The minimum direct gaps listed here for 6 crystals that contain fluorine are calculated values (MS2, GPAW). Geometries come from an earlier relaxation with LDA. The mean atomic mass follows directly from each formula and is not an output of the calculations.

| crystal | mean atomic mass (u) | minimum direct gap (eV) |
|---|---|---|
| SrF2 (fluorite) | 41.9 | 7.751 |
| PbClF (P4/nmm) | 87.2 | 3.684 |
| SrClF (P4/nmm) | 47.4 | 6.370 |
| CaClF (P4/nmm) | 31.5 | 6.256 |
| BaClF (P4/nmm) | 63.9 | 5.796 |
| BaCuTeF (P4/nmm) | 86.9 | 0.843 |

Of all entries, SrF2 reaches the largest minimum direct gap, 7.751 eV, while BaCuTeF has the smallest minimum direct gap, 0.843 eV. A higher mean atomic mass generally goes with a smaller minimum direct gap here, though not in every case. An exception: SrF2 has a higher mean atomic mass than CaClF (41.9 u against 31.5 u), yet its minimum direct gap is larger (7.751 eV against 6.256 eV).